Calculated maximum atomic spin moment and band gap for crystals that contain manganese

Here we give calculated maximum atomic spin moment and band gap for 15 crystals that contain manganese. All values come from HSE06 runs in VASP. The structures had been relaxed beforehand with r2SCAN.

| crystal | max. spin moment of an atom (μB) | band gap (eV) |
|---|---|---|
| Rb2MnF6 (Fm-3m) | 2.89 | 5.64 |
| MnB2 (P6/mmm) | 3.46 | 0.00 |
| Li7Mn4IrO12 (C2) | 3.70 | 1.75 |
| MnPt3 (Cu3Au type) | 4.27 | 0.00 |
| BaMn3O4 (Cmmm) | 4.30 | 0.00 |
| ScMnS2 (P4/mmm) | 4.41 | 0.00 |
| MnCdS2 (Cm) | 4.46 | 2.64 |
| ScMn3S4 (Pm-3m) | 4.47 | 0.00 |
| Mn2TeSe (P4/mmm) | 4.48 | 1.21 |
| Cs2MnTe2 (Ibam) | 4.49 | 2.67 |
| Mn2GaAgSe4 (I-42m) | 4.51 | 1.55 |
| MnAg3 (Cu3Au type) | 4.51 | 0.00 |
| Ba2MnMoO6 (Fm-3m) | 4.53 | 1.63 |
| MnSnO3 (R-3) | 4.57 | 2.39 |
| MnSeO3 (Pnma) | 4.60 | 4.19 |

Within this set, band gap and maximum atomic spin moment appear unrelated.